Calculated values of maximum atomic spin moment and defect formation energy for oxygen interstitials

Listed below are the maximum atomic spin moment and defect formation energy of 9 oxygen interstitials, each computed at the PBE level with VASP 6.6.1.

\begin{tabular}{lrrrr}
\hline
crystal & crystal structure & defect & max. spin moment of an atom (μB) & defect formation energy (eV) \\
\hline
Gd2O3 & Ia-3 & O interstitial, cell of 41 atoms & 6.761 & 6.833 \\
SrTiO3 & cubic perovskite & O interstitial, cell of 41 atoms & 0.985 & 3.816 \\
SrHfO3 & cubic perovskite & O interstitial, cell of 41 atoms & 0.848 & 2.084 \\
MnSnO3 & R-3 & O interstitial, cell of 41 atoms & 4.445 & 1.902 \\
AlGaCu2O4 & P2/m & O interstitial, cell of 33 atoms & 0.408 & 0.602 \\
KBa3Ru2O9 & P6\_3/mmc & O interstitial, cell of 31 atoms & 1.654 & 0.247 \\
GaInCu2O4 & P-6m2 & O interstitial, cell of 49 atoms & 0.431 & 0.139 \\
NiSb2O4 & P4\_2/mbc & O interstitial, cell of 29 atoms & 1.566 & -0.242 \\
MnS & I-4m2 & O interstitial, cell of 33 atoms & 4.007 & -1.410 \\
\hline
\end{tabular}

The data gave no indication that the defect formation energy and the maximum atomic spin moment were related.